For 7 crystals that contain sodium, the mean nearest-neighbour distance and density were calculated with PET-OMat-S using UPET 0.3.1. The results are tabulated below. Unlike the other columns, the mean atomic mass came from the formula rather than from the calculations.

| crystal | structure | mean atomic mass (u) | mean nearest-neighbour distance (Å) | density (g/cm³) |
|---|---|---|---|---|
| BaNa9 | P-6m2 | 34.4 | 3.741 | 1.428 |
| NaBiTe2 | I4_1/amd | 121.8 | 3.147 | 6.057 |
| NaAu3 | Fm-3m | 153.5 | 2.904 | 13.525 |
| K3Na3Li6As4 | Cm | 33.0 | 2.733 | 1.992 |
| NaCrS2 | R-3m | 34.8 | 2.539 | 3.194 |
| NaFeO2 | C2/m | 27.7 | 2.156 | 4.192 |
| NaYGe2O6 | P4/mmm | 35.3 | 2.026 | 5.464 |

The density mostly rose with the mean atomic mass across the table. BaNa9 and NaFeO2 went against this tendency. BaNa9 had the higher mean atomic mass (34.4 u against 27.7 u), yet its density (1.428 g/cm³) was lower than that of NaFeO2 (4.192 g/cm³). Although its atoms were heavier on average, BaNa9 had the lower density of the two. This followed from its larger volume per atom (40.035 Å³ for BaNa9, 10.977 Å³ for NaFeO2), since density is mean atomic mass over volume per atom. The density was highest for NaAu3, with 13.525 g/cm³, and lowest for BaNa9, with 1.428 g/cm³.